The table lists the maximum shift of a host atom and outward shift of the neighbours of 20 point defects in crystals that contain indium, as calculated at the PET-OMat-S level with UPET.

```
crystal       crystal structure                                                     defect  max. shift of a host atom (Å)  mean outward shift of neighbours (Å)
Al3InC3                   P-6m2                 Al vacancy (4-fold site), cell of 27 atoms                          1.136                                  0.86
LaInCu2                 Heusler                               La vacancy, cell of 31 atoms                          0.778                                 -0.78
AlGaInN3                     Cm  N vacancy (next to 1 Al, 2 Ga and 1 In), cell of 35 atoms                          0.709                                  0.11
Al3InP4                   P-43m                                P vacancy, cell of 31 atoms                          0.655                                 -0.05
In2SbAs                    P3m1       In vacancy (next to 1 As and 3 Sb), cell of 35 atoms                          0.530                                 -0.47
GaInP2                      R3m                               In vacancy, cell of 27 atoms                          0.387                                 -0.30
AlIn3AsP3                    Pm                 In vacancy (site 1 of 3), cell of 31 atoms                          0.304                                 -0.17
ScAl2InN4                   I-4                               Sc vacancy, cell of 31 atoms                          0.302                                  0.30
Ga3InAsP3                  P3m1        P vacancy (next to 1 Ga and 3 In), cell of 31 atoms                          0.277                                 -0.14
AlInSbP                    P3m1                         Al-on-P antisite, cell of 36 atoms                          0.242                                  0.10
Al3Ga2InN6                   Cm                 Ga vacancy (site 1 of 2), cell of 23 atoms                          0.231                                  0.21
AlIn2N3                    P3m1                  N vacancy (site 4 of 6), cell of 35 atoms                          0.172                                  0.17
AlGa6InN8                    Pm                  N vacancy (site 8 of 8), cell of 31 atoms                          0.170                                  0.00
Y2ScInN4                   R-3m                               Sc vacancy, cell of 31 atoms                          0.163                                  0.16
Ga2In4As3P3                  Cm          Ga-on-In antisite (site 4 of 4), cell of 36 atoms                          0.149                                 -0.14
Sc2Al2InN5                 R-3m                        Al-on-In antisite, cell of 40 atoms                          0.134                                 -0.13
VInSi2O8                  I-4m2           V-on-Si antisite (site 1 of 2), cell of 36 atoms                          0.092                                  0.07
Ga3In2N5                    R3m                  N vacancy (site 5 of 5), cell of 29 atoms                          0.090                                  0.03
Al2Ga3InP6                P-4m2                               Al vacancy, cell of 23 atoms                          0.086                                 -0.05
Al2Ga3InP3N3               P31m                        Ga-on-Al antisite, cell of 36 atoms                          0.071                                  0.07
```

From the values obtained, no clear connection between the outward shift of the neighbours and the maximum shift of a host atom is found. Of all entries, the Al vacancy in Al3InC3 has the largest outward shift of the neighbours and the La vacancy in LaInCu2 the smallest, with 0.86 Å and -0.78 Å respectively. The mean outward shift of the neighbours is 0.12 Å for the 12 crystals that contain aluminium and -0.20 Å for those that do not.